Values of defect formation energy and outward shift of the neighbours were computed with PBEsol in VASP for 7 point defects in crystals that contain arsenic. They are listed below.

| crystal | crystal structure | defect | defect formation energy (eV) | mean outward shift of neighbours (Å) |
|---|---|---|---|---|
| AlGa4As4P | R3m | P-on-As antisite (site 4 of 4), cell of 30 atoms | -0.16 | -0.07 |
| Mg4PbAs2P2 | P4/mmm | Mg-on-Pb antisite, cell of 36 atoms | -0.40 | -0.05 |
| AlGa3As2N2 | Cmm2 | Ga-on-Al antisite, cell of 32 atoms | 0.95 | 0.04 |
| Al6As5P | Cm | Al-on-As antisite (site 2 of 3), cell of 36 atoms | 3.80 | 0.10 |
| ZrCuSiAs | P4/nmm | As-on-Cu antisite, cell of 32 atoms | 2.46 | 0.10 |
| Al2SbAs | P3m1 | As-on-Al antisite (site 6 of 6), cell of 48 atoms | 1.36 | 0.12 |
| Al3GaAs2N2 | R3m | As-on-Al antisite (site 3 of 3), cell of 32 atoms | 2.69 | 0.25 |

Of all crystals in the table, the Al-on-As antisite in Al6As5P has the highest defect formation energy, at 3.80 eV. The Mg-on-Pb antisite in Mg4PbAs2P2 has the lowest, at -0.40 eV. A higher defect formation energy usually goes together with a larger outward shift of the neighbours in this table. The Al-on-As antisite in Al6As5P has a higher defect formation energy than the As-on-Al antisite in Al2SbAs (3.80 eV against 1.36 eV), but its outward shift of the neighbours is smaller (0.10 Å against 0.12 Å).

The defects are neutral, and their energies are for atoms exchanged with the pure elements.